The table lists the Young's modulus, formation energy and bulk modulus of 11 crystals of space group P3m1 that contain carbon, calculated with MACE-MPA-0 in MACE. The mean atomic mass follows directly from the formula.

| crystal | Young's modulus (GPa) | formation energy (eV/atom) | mean atomic mass (u) | bulk modulus (GPa) |
|---|---|---|---|---|
| HfTaNbC3 | 517.1 | −0.77 | 81.40 | 331.04 |
| NbInC2 | 104.6 | 0.55 | 57.94 | 124.03 |
| TiNbWC3 | 432.3 | −0.48 | 60.11 | 323.92 |
| Ti2MnCN2 | 338.0 | −1.06 | 31.78 | 172.09 |
| PtSi5SnC5 | 231.9 | −0.03 | 42.86 | 165.80 |
| TaSi4C5 | 286.8 | −0.14 | 35.33 | 204.73 |
| TaNbVC3 | 473.6 | −0.50 | 60.14 | 316.88 |
| HfNb2SiC2 | 222.6 | −0.60 | 69.40 | 195.69 |
| TaNbC | 277.4 | −0.58 | 95.29 | 259.33 |
| GePb3C2 | 44.9 | 1.09 | 119.71 | 53.69 |
| Ti2TaCN2 | 240.9 | −0.98 | 52.78 | 276.53 |

The Young's modulus mostly rises with the bulk modulus: a higher bulk modulus tends to come with a higher Young's modulus. Compare Ti2TaCN2 and Ti2MnCN2: the bulk modulus is 276.53 GPa against 172.09 GPa, so higher for Ti2TaCN2, but the Young's modulus of Ti2TaCN2, 240.9 GPa, is lower than the 338.0 GPa of Ti2MnCN2. Not all of these crystals need be makeable: such calculations do not show this, and some exist only on paper.